**Computed elastic constant C13, shear modulus, maximum zone-centre phonon frequency without LO shift and elastic constant C44 of crystals that contain titanium**

Here we look at 12 crystals that contain titanium. For each one the table gives elastic constant C13, shear modulus, maximum zone-centre phonon frequency without LO shift and elastic constant C44, calculated with SevenNet-l3i5 using SevenNet.

```
crystal     structure  C13 (GPa)  shear modulus (GPa)  max. phonon at Γ, no LO shift (cm⁻¹)  C44 (GPa)
Ti2Se2O         P-6m2      27.17                38.89                                 407.4         27
Ti6GaAs         P-6m2     113.29                23.62                                 270.2         34
Ti3AlO6            R3     151.02                62.22                                 605.2         63
TiMoN2           R-3m     312.77                69.25                                 467.9        105
Ca3TiAs2C       P-6m2      45.20                13.77                                 475.5         28
Ti2RuBiO6          R3     123.54                36.51                                 561.0         44
La3TiO6         P-62m      62.67                16.87                                 578.3          9
SrMg4Ti         P-6m2      18.15                11.09                                 319.8          8
LaTi2BiO6      P4/mmm     103.50                42.55                                 645.0         19
HfTi2Pb3O9       P4mm      60.59                25.58                                 871.0         21
TiNbAl2Co8       P3m1     128.63                54.91                                 357.1         35
TiPd4Ge         P-6m2     102.15                15.56                                 219.8         16
```

Compare the columns for shear modulus and elastic constant C13. Where the shear modulus is higher, the elastic constant C13 is mostly higher too. Ti2Se2O and TiPd4Ge go against this tendency. Ti2Se2O has the higher shear modulus of the two (38.89 GPa and 15.56 GPa), but its elastic constant C13 of 27.17 GPa is lower than that of TiPd4Ge, which is 102.15 GPa.

Calculations of this kind do not show whether all of these crystals can be made. Some of them exist only on paper.